None of the values below were measured. The minimum direct gaps of these 7 crystals that contain oxygen were calculated with PBE0@PBE in GPAW. The atoms sit where a prior relaxation with PBEsol placed them. The mean atomic mass is not a result of the calculations. It follows directly from the chemical formula.

| crystal | minimum direct gap (eV) | mean atomic mass (u) |
|---|---|---|
| Li2TaNbO6 (Fm-3m) | 4.511 | 38 |
| Bi2SCl2O (P-4m2) | 3.115 | 89 |
| YAlO3 (Pnma) | 8.438 | 33 |
| Au2O3 (Fdd2) | 3.506 | 88 |
| LuTaO4 (P2/c) | 7.058 | 70 |
| YAlO3 (cubic perovskite) | 6.092 | 33 |
| Al2Ga2SiO8 (C2/m) | 6.107 | 27 |

Looking at minimum direct gap alone, YAlO3 (Pnma) leads with 8.438 eV, and Bi2SCl2O trails with 3.115 eV. As a rule, the mean atomic mass falls as the minimum direct gap rises in this table.

LuTaO4 and YAlO3 (cubic perovskite) go against this tendency. LuTaO4 has the larger minimum direct gap (7.058 eV against 6.092 eV), yet its mean atomic mass is higher than that of YAlO3 (cubic perovskite): 70 u compared with 33 u. The 3 crystals that contain aluminium have a mean minimum direct gap of 6.879 eV, the others one of 4.548 eV.